Band gap and effective hole mass across crystals of four elements

For 6 crystals of four elements, we calculated the band gap and effective hole mass with PBE in FLEUR, and the results are gathered in the table below. The crystal structures used here had been relaxed beforehand with PBEsol.

| crystal | band gap (eV) | hole mass (mₑ) |
|---|---|---|
| YScAl2N4 (Pmm2) | 0.80 | 0.4 |
| Si2SnPbO8 (Pmmm) | 0.88 | 1.5 |
| Li2TaNbO6 (P4/mmm) | 1.66 | 1.8 |
| ZrSn2PbO6 (Fm-3m) | 1.81 | 0.5 |
| ZrTiPb2O6 (Fm-3m) | 2.38 | 0.5 |
| SrLi4Se2Br2 (P4/mmm) | 2.67 | 0.8 |

In this table, the band gap and the effective hole mass show no clear relation to each other. The largest effective hole mass in the table belongs to Li2TaNbO6 (1.8 mₑ). The smallest effective hole mass belongs to YScAl2N4 (0.4 mₑ).

Band gaps calculated with PBE are usually smaller than measured ones.